# Crystals that contain silicon: Debye temperature, elastic constant C11 and elastic constant C13

For 13 crystals that contain silicon, we calculated the Debye temperature, elastic constant C11 and elastic constant C13 with PET-MAD-S 1.6 in UPET, and the results are listed in the table.

| crystal | structure | elastic Debye temperature (K) | C11 (GPa) | C13 (GPa) |
|---|---|---|---|---|
| Ti4AlSiN2 | P-6m2 | 714 | 272 | 109.06 |
| Nb2Si2CN | P4mm | 569 | 350 | 149.83 |
| Nb6AlSiC4 | P-6m2 | 565 | 316 | 164.78 |
| Nb4Si2CN | P-3m1 | 544 | 285 | 173.37 |
| ZrSiC2 | P-4m2 | 512 | 297 | 140.93 |
| YFe2Si2 | I4/mmm | 483 | 250 | 88.71 |
| ZrSiSe | P4/nmm | 423 | 202 | 64.64 |
| SiGe | P-6m2 | 422 | 148 | 29.73 |
| ZnSiAsP | R3m | 375 | 126 | 34.93 |
| Si6SnPb | R3m | 341 | 126 | 36.73 |
| MgSiAsP | R3m | 331 | 83 | 34.08 |
| TlSiP | R3m | 265 | 105 | 34.74 |
| Li2CdSiSe4 | I-4 | 228 | 49 | 30.53 |

You will see that Debye temperature and elastic constant C11 tend to rise together: where the Debye temperature is higher, the elastic constant C11 is mostly higher as well. Ti4AlSiN2 and Nb6AlSiC4 run against this: Ti4AlSiN2 has the higher Debye temperature (714 K against 565 K), yet its elastic constant C11 is lower (272 GPa against 316 GPa). The 3 crystals that contain nitrogen have a mean Debye temperature of 609 K. For the others the mean is 394 K.